For 14 point defects in crystals that contain tungsten, we calculated the change in volume per atom and substitution energy with rev-vdW-DF2 in VASP 6.6.1, and the results are gathered in the table below.

```
crystal    crystal structure                                                                defect  change in volume (%)  substitution energy (eV)
CrWSe2S2                P3m1                                            As-doped, cell of 24 atoms                 -0.10                      1.47
WMoTe2Se2               P3m1                                            Sb-doped, cell of 36 atoms                 -0.43                      1.21
WMoTeSe3                P3m1                                             P-doped, cell of 24 atoms                 -1.80                      0.14
NbWTe4                 P-6m2                                            Sb-doped, cell of 24 atoms                  4.71                      2.49
W3MoSe4S4               Pmm2                                            Cl-doped, cell of 24 atoms                 -1.64                      0.72
WSeS                   P-3m1                                            Br-doped, cell of 24 atoms                  0.22                      1.28
WMoTe4                 P-6m2                                            Cl-doped, cell of 24 atoms                 -1.25                     -0.14
WMoSe2S2               P-6m2                                            Sb-doped, cell of 24 atoms                  1.58                      2.15
WMo3Te6S2              P-6m2                                            Cl-doped, cell of 36 atoms                  0.17                      0.68
WTe2                P6_3/mmc                                             S-doped, cell of 24 atoms                 -1.50                     -1.16
TaWS4                  P-6m2                                            La-doped, cell of 24 atoms                  5.77                      2.11
W4Te7Se                   Pm                                            Fe-doped, cell of 24 atoms                 -0.06                      1.16
WSe2                P6_3/mmc                                            As-doped, cell of 24 atoms                 -0.77                      1.50
NbWTeS3                 P3m1  Sb-doped, +0.8% biaxial strain in the (0001) plane, cell of 24 atoms                 -0.07                      1.09
```

There is a general tendency for the change in volume per atom to be larger in crystals whose substitution energy is higher. An exception appears with As-doped WSe2 and Cl-doped WMo3Te6S2. The change in volume per atom of As-doped WSe2 is smaller (-0.77 %, against 0.17 % for Cl-doped WMo3Te6S2), even though As-doped WSe2 has the higher substitution energy (1.50 eV, against 0.68 eV). Sb-doped NbWTe4 has the highest substitution energy of the table, 2.49 eV. At the other end is S-doped WTe2, with -1.16 eV.